### Minimum direct gap, ionisation energy and surface energy across a set of films with (11-20) faces

For 13 films with (11-20) faces, we collect here the minimum direct gap, ionisation energy and surface energy as calculated with PBE using SIESTA.

```
crystal             crystal structure    film  minimum direct gap (eV)  ionisation energy (eV)  surface energy (J/m²)
Mg4CdS5(11-20)                    R3m   8.1 Å                     2.83                     6.1                  0.574
GaInSe3(11-20)                    R3c  13.6 Å                     0.55                     5.8                 −0.097
MgHg4S5(11-20)                    R3m   8.4 Å                     1.30                     5.8                  0.302
GaCuSeS(11-20)                   P3m1   3.9 Å                     1.84                     5.3                  0.172
AlGa2In2As5(11-20)                R3m   6.3 Å                     0.68                     5.0                  0.555
Ga2SbAs(11-20)                   P3m1   8.4 Å                     1.19                     4.8                  0.387
InCuSeS(11-20)                    R3m   8.0 Å                     0.46                     4.8                  0.325
SnGeSiC(11-20)                    R3m   3.8 Å                     0.92                     4.7                  0.838
Y2Se2S(11-20)                   P-6m2   4.4 Å                     0.92                     4.7                  0.574
Sn5Se3S2(11-20)                  R-3m   6.3 Å                     0.46                     4.4                  0.462
LaLuO3(11-20)                    P3m1   3.8 Å                     3.37                     4.3                  1.001
ScAlN2(11-20)                    P3m1   6.7 Å                     2.36                     4.1                  1.529
YScO3(11-20)                     P3m1   5.3 Å                     3.34                     4.1                  1.386
```

In this set the ionisation energy and the surface energy pull in opposite directions: where the ionisation energy is higher, the surface energy is mostly lower. Mg4CdS5(11-20) does not fit this tendency: its ionisation energy is higher than that of InCuSeS(11-20) (6.1 eV against 4.8 eV), yet its surface energy is higher (0.574 J/m² against 0.325 J/m²).